Below are the electron affinity, band gap and ionisation energy of 6 films with (100) faces that contain germanium. These were computed, not measured. We used PBEsol as run in VASP.

```
crystal,crystal structure,film,electron affinity (eV),band gap (eV),ionisation energy (eV)
MgGeO3(100),Pnma,5.1 Å,4.056,2.15,6.202
SiGe(100),Pmma,"3.9 Å, H-capped",2.888,2.10,4.989
Si5Ge(100),I-4m2,"5.8 Å, H-capped",3.411,1.36,4.775
SiGeO4(100),Pmn2_1,4.2 Å,6.940,0.34,7.278
Si2GeC(100),Pmn2_1,8.4 Å,4.502,0.32,4.821
Si3GeC2(100),C2,14.9 Å,4.977,0.19,5.171
```

Of all the crystals, MgGeO3(100) reached the largest band gap: 2.15 eV. Si3GeC2(100) had the smallest band gap: 0.19 eV. We saw a tendency in the table. Where the band gap was larger, the electron affinity was mostly smaller. The tendency failed for MgGeO3(100) and SiGe(100). MgGeO3(100) had a larger band gap (2.15 eV against 2.10 eV). But its electron affinity of 4.056 eV was larger than the 2.888 eV of SiGe(100).